For 9 crystals of space group P2_1/c that contain phosphorus, the minimum direct gap, mean nearest-neighbour distance and density were calculated with PBE in VASP. The values are collected in the following table.

| crystal | minimum direct gap (eV) | mean nearest-neighbour distance (Å) | density (g/cm³) |
|---|---|---|---|
| SiPSe3 | 1.4 | 2.286 | 3.65 |
| Mg3P2O8 | 5.2 | 1.655 | 2.66 |
| SnPTe3 | 0.6 | 2.568 | 5.45 |
| SnPS3 | 1.9 | 2.186 | 3.36 |
| BaPSe3 | 2.2 | 2.436 | 4.47 |
| SnPSe3 | 1.4 | 2.355 | 4.71 |
| SnPO3 | 3.9 | 1.668 | 3.09 |
| RuP4 | 0.8 | 2.225 | 4.78 |
| CuP2 | 0.9 | 2.230 | 4.26 |

The table shows a tendency for the density to be lower in crystals whose minimum direct gap is larger. The comparison of BaPSe3 with SiPSe3 departs from the trend: the minimum direct gap is 2.2 eV for BaPSe3 and 1.4 eV for SiPSe3, but the density is 4.47 g/cm³ and 3.65 g/cm³, so BaPSe3 has the higher value. Of all entries, Mg3P2O8 shows the largest minimum direct gap and SnPTe3 the smallest, with values of 5.2 eV and 0.6 eV.

With PBE, calculated volumes are usually slightly too large, and the densities correspondingly slightly too low.